rSCAN calculations in VASP gave the maximum atomic spin moment, density of states near the Fermi level and degree of spin polarisation near the Fermi level listed here for 10 crystals that contain nickel. The crystal structures were relaxed beforehand with PBEsol. The mean atomic mass is not a calculated result but follows from the formula.

\begin{tabular}{lrrrrr}
\hline
crystal & structure & max. spin moment of an atom (μB) & DOS within 0.2 eV of the Fermi level (states/eV per atom) & mean atomic mass (u) & degree of spin polarisation (\%) \\
\hline
Co2NiPd & P2\_1/m & 1.94 & 0.8 & 70.7 & 65 \\
FeNi6Pt & P4/mmm & 3.09 & 1.0 & 75.4 & 68 \\
Fe3NiN & Pm-3m & 2.68 & 0.7 & 48.0 & 72 \\
Fe3Co4Ni & Amm2 & 2.81 & 0.8 & 57.7 & 69 \\
MnNiP & P-62m & 2.94 & 0.6 & 48.2 & 11 \\
Fe4CoNi & Pm & 2.78 & 0.6 & 56.8 & 58 \\
MnFe2Ni3 & P4/mmm & 3.41 & 0.5 & 57.1 & 42 \\
MnFe6CoNi2 & P4mm & 3.08 & 0.7 & 56.6 & 49 \\
CoNiSi & half-Heusler & 1.64 & 1.2 & 48.6 & 65 \\
Mn3Ni5 & Im-3m & 3.67 & 0.7 & 57.3 & 61 \\
\hline
\end{tabular}

Fe3NiN has the highest degree of spin polarisation near the Fermi level in the table, 72 %, and MnNiP the lowest, 11 %. Broadly, degree of spin polarisation near the Fermi level and density of states near the Fermi level rise together, so a higher degree of spin polarisation near the Fermi level usually means a higher density of states near the Fermi level. The trend fails for Fe3NiN against CoNiSi. With the higher degree of spin polarisation near the Fermi level (72 % against 65 %), Fe3NiN has the lower density of states near the Fermi level (0.7 states/eV per atom against 1.2 states/eV per atom). The 4 crystals that contain manganese average 41 % in degree of spin polarisation near the Fermi level, the others 66 %.